Below are net spin moments per atom of 7 crystals of space group P4/mmm. None of the values is measured. They were computed in SIESTA 5.4.2 with AM05. The structures were relaxed beforehand with LDA. Mean atomic mass is derived from the formula. It is not an output of the calculations.

```
crystal    mean atomic mass (u)  net moment per atom (μB)
Ni7CuC2                      50                      0.18
Mn6ZnGeC2                    49                      0.76
Fe7CuC2                      48                      1.35
Sr2MnCoO6                    39                      0.49
Sr2TiMnO6                    37                      0.30
Ca2TiMnO6                    28                      0.30
Mg2TiMnO6                    25                      0.30
```

No crystal here exceeds Fe7CuC2 in net spin moment per atom, at 1.35 μB. None falls below Ni7CuC2, at 0.18 μB. The mean atomic mass and the net spin moment per atom show no clear relation in this table. The 4 crystals that contain oxygen have a mean net spin moment per atom of 0.35 μB. The others average 0.76 μB.